The table below lists volume per atom and density for 8 crystals with the diamond structure. All values were calculated with RPBE in VASP 6.6.1.

```
crystal  volume per atom (Å³)  density (g/cm³)
W                        25.3             12.0
Zn                       26.9              4.0
B                         8.5              2.1
Ag                       32.5              5.5
Se                       33.0              4.0
Ir                       21.9             14.6
Rh                       21.5              7.9
Ti                       24.7              3.2
```

Se comes out with the largest volume per atom, 33.0 Å³. At the other end is B, with 8.5 Å³. I see no clear relation between density and volume per atom in this table. Take the mean atomic mass in u and divide it by the volume per atom in Å³. Multiply by 1.6605. That gives the density in g/cm³.